### Computed volume per atom, longitudinal speed of sound and bulk modulus across crystals that contain carbon

For 11 crystals that contain carbon we calculated the volume per atom, longitudinal speed of sound and bulk modulus with PET-OMAD-S in UPET 0.3.1, and the results are in the table below.

```
crystal            volume per atom (Å³)  longitudinal speed of sound (km/s)  bulk modulus (GPa)
Zr2Ti2C3N (R-3m)                 11.135                               8.624                 231
V2C (P-3m1)                      10.559                               7.480                 218
Ti2WCN2 (Imm2)                    9.685                               7.381                 282
Hf2TaC3 (I4/mmm)                 11.733                               5.986                 255
HfTa6NbC4 (Cm)                   13.864                               4.985                 211
Si9GeSnC (Cm)                    19.308                               6.830                  88
Ti4AlGaC2 (P-3m1)                13.475                               7.445                 133
W2C (Pbcn)                       12.336                               5.449                 329
Si3Ge4Sn2C (Imm2)                21.159                               4.806                  78
Ta2Nb4C3 (C2/m)                  13.753                               5.436                 201
Ti5NbC3 (P31m)                   13.088                               6.709                 143
```

There is a rough trend that the longitudinal speed of sound is lower where the volume per atom is larger. Si9GeSnC and W2C go the other way. Although the volume per atom of Si9GeSnC (19.308 Å³) is larger than that of W2C (12.336 Å³), the longitudinal speed of sound of Si9GeSnC (6.830 km/s) is higher than that of W2C (5.449 km/s). Ti4AlGaC2 and Hf2TaC3 also go against the trend: the volume per atom of Ti4AlGaC2 is larger (13.475 Å³ against 11.733 Å³), yet its longitudinal speed of sound is higher (7.445 km/s against 5.986 km/s).